Calculated volume per atom and effective electron mass of crystals of space group F-43m

For 6 crystals of space group F-43m, the volume per atom and effective electron mass were calculated with PBE+D3(BJ) using CP2K, and the results are collected below.

| crystal | volume per atom (Å³) | electron mass (mₑ) |
|---|---|---|
| HgSO4 | 25.934 | 0.4 |
| Lu4MgHgS8 | 23.572 | 0.2 |
| ZnSO4 | 20.411 | 0.5 |
| CsRbGeF6 | 19.595 | 0.7 |
| BaSrMgTeO6 | 13.365 | 0.3 |
| BaCaMgTeO6 | 13.074 | 0.3 |

Compared across the table, effective electron mass and volume per atom follow no evident pattern. Averaged over the 3 crystals that contain sulfur, the volume per atom is 23.306 Å³, against 15.345 Å³ for the rest.